I used GPAW 26.7.0 with PBEsol to calculate the minimum direct gap, ionisation energy and electron affinity of 12 films that contain tin, and the table lists the results.

| crystal | crystal structure | film | minimum direct gap (eV) | ionisation energy (eV) | electron affinity (eV) |
|---|---|---|---|---|---|
| CdSnO3(001) | Pnma | 5.5 Å | 1.11 | 6.336 | 5.37 |
| HfSnS4(110) | – | 8 Å, S at the surface | 0.90 | 6.187 | 5.29 |
| Sn2S3(010) | Pnma | 5.7 Å | 1.60 | 5.899 | 4.34 |
| SnF2(001) | P2_12_12_1 | 12.4 Å | 3.77 | 5.607 | 2.25 |
| PtSnS(001) | P2_13 | 6.1 Å | 0.88 | 5.457 | 4.63 |
| Si2GeSn(11-20) | P3m1 | 4.0 Å, H-capped | 2.66 | 5.421 | 2.95 |
| ZnSnP2(110) | I-42d | 7.9 Å | 1.11 | 5.174 | 4.55 |
| SiGeSn(010) | Cm | 4.2 Å, H-capped | 1.91 | 4.934 | 3.09 |
| GeSnPb3C3(11-20) | P3m1 | 3.9 Å | 0.74 | 4.775 | 4.08 |
| MgSnO2(010) | P2_1/m | 7.0 Å | 1.73 | 4.630 | 2.90 |
| Si2Ge3Sn(010) | Cm | 8.1 Å, H-capped | 1.06 | 4.529 | 3.46 |
| Sn2PbO3(010) | P2_1/m | 7.9 Å | 1.47 | 4.471 | 3.53 |

Among these crystals, the minimum direct gap reaches its maximum of 3.77 eV for SnF2(001) and its minimum of 0.74 eV for GeSnPb3C3(11-20). A larger electron affinity usually goes with a smaller minimum direct gap in this table. CdSnO3(001) does not fit this tendency: its electron affinity is larger than that of GeSnPb3C3(11-20) (5.37 eV against 4.08 eV), yet its minimum direct gap is larger (1.11 eV against 0.74 eV).